Films with (110) faces: calculated band gap and electron affinity

The following table summarises calculated band gap and electron affinity for 6 films with (110) faces, obtained with PBEsol+D3 in SIESTA 5.4.2. The crystal structures were not relaxed with the method used for the properties but, in a preceding step, with PBE.

\begin{tabular}{lrrrr}
\hline
crystal & crystal structure & film & band gap (eV) & electron affinity (eV) \\
\hline
AlN(110) & zinc blende & 6.2 Å & 2.465 & 3.330 \\
SiC(110) & zinc blende & 12.4 Å, H-capped & 1.693 & 3.336 \\
Ga2InP3(110) & Cmc2\_1 & 3.9 Å & 2.129 & 3.476 \\
InP(110) & zinc blende & 4.2 Å & 1.870 & 3.531 \\
AlAs(110) & zinc blende & 8.1 Å & 1.140 & 4.179 \\
AlSb(110) & zinc blende & 11.0 Å & 0.528 & 4.197 \\
\hline
\end{tabular}

In these crystals, a larger band gap generally goes along with a smaller electron affinity. The trend does not hold for every pair. For Ga2InP3(110) the band gap is 2.129 eV, larger than the 1.693 eV of SiC(110), but the electron affinity of Ga2InP3(110) is 3.476 eV, which is larger than the 3.336 eV found for SiC(110). Among all entries, the largest electron affinity is found for AlSb(110) and the smallest electron affinity for AlN(110), with values of 4.197 eV and 3.330 eV respectively.